Computed elastic constant C11, density and elastic constant C12 for crystals of two elements

We calculate the elastic constant C11, density and elastic constant C12 of 10 crystals of two elements with PBE, using Quantum ESPRESSO, and collect the results in the table below.

| crystal | C11 (GPa) | density (g/cm³) | C12 (GPa) |
|---|---|---|---|
| Si7Pb (I-42m) | 125.0 | 3.7 | 49.0 |
| BAs (zinc blende) | 266.7 | 5.1 | 64.5 |
| BaCl2 (fluorite) | 50.9 | 3.4 | 18.4 |
| NbC (WC type) | 453.0 | 7.5 | 164.8 |
| BaSi2 (P4_332) | 85.3 | 4.2 | 36.6 |
| TaGe (zinc blende) | 98.7 | 8.4 | 84.8 |
| Al2Pd (antifluorite) | 146.4 | 5.1 | 91.7 |
| SiSn (P-6m2) | 113.5 | 4.4 | 34.7 |
| MnAu (CsCl type) | 135.5 | 12.6 | 107.4 |
| SiGe (P-6m2) | 157.9 | 3.8 | 39.7 |

The density mostly increases along with the elastic constant C12: a higher elastic constant C12 usually comes with a higher density. Si7Pb departs from this trend: its elastic constant C12 is higher than that of SiSn (49.0 GPa against 34.7 GPa), yet its density is lower (3.7 g/cm³ against 4.4 g/cm³). The mean density is 4.0 g/cm³ among the 4 crystals that contain silicon and 7.0 g/cm³ among the others. The highest density belongs to MnAu, with 12.6 g/cm³. At the other end, the density of BaCl2 is lowest, with 3.4 g/cm³.